**Table of density and lattice parameter a for crystals with the zinc-blende structure**

Table lists 7 crystals with the zinc-blende structure with density and lattice parameter a, calculated with SVWN5 in VASP 6.6.1.

```
crystal	density (g/cm³)	a (Å)
GaSb	5.7	6.05
CdSe	5.8	6.02
CdS	5.0	5.77
ZnS	4.3	5.30
BAs	5.3	4.74
BP	3.1	4.50
GaN	6.3	4.45
```

In this set, density does not follow lattice parameter a in any clear way. Pair BP/GaN. Lattice parameter a: 4.50 Å/4.45 Å, nearly equal. Density: 3.1 g/cm³/6.3 g/cm³, clearly apart.